Table of maximum atomic spin moment and density of states near the Fermi level for point defects in crystals that contain cobalt

The maximum atomic spin moment and density of states near the Fermi level shown for these 10 point defects in crystals that contain cobalt come from r2SCAN+rVV10 calculations run in VASP. Relaxation of the crystal structures was done first, with PBE.

```
crystal   crystal structure                                                defect  max. spin moment of an atom (μB)  DOS within 0.4 eV of the Fermi level (states/eV per atom)
Fe2Co3               I4/mmm                                                25% Zn                               3.0                                                       0.57
Fe3Co                P4/mmm                                                25% Pd                               2.9                                                       0.47
Co9S8                 Fm-3m      Co-on-S antisite (4-fold site), cell of 34 atoms                               2.2                                                       0.44
GaCo              CsCl type                            Ru-doped, cell of 32 atoms                               1.7                                                       0.48
TiCo6Mo               P-6m2     Ti-on-Co antisite (site 2 of 2), cell of 24 atoms                               1.0                                                       0.84
Al3Co2Ni              P-3m1                          Co vacancy, cell of 35 atoms                               0.9                                                       0.35
TaCo6W                P-6m2                                              16.7% Ni                               0.9                                                       0.61
TaCo6Mo              P4/mmm  Co vacancy (next to 8 Co and 4 Mo), cell of 31 atoms                               0.9                                                       0.63
CaCo2As2             I4/mmm                                                25% Ge                               0.7                                                       0.55
Al6Co5Ru             P4/mmm     Al-on-Co antisite (site 2 of 3), cell of 24 atoms                               0.7                                                       0.33
```

Of the crystals listed, the Ti-on-Co antisite in TiCo6Mo has the highest density of states near the Fermi level, at 0.84 states/eV per atom, and the Al-on-Co antisite in Al6Co5Ru the lowest, at 0.33 states/eV per atom. In this table, the density of states near the Fermi level and the maximum atomic spin moment show no clear relation.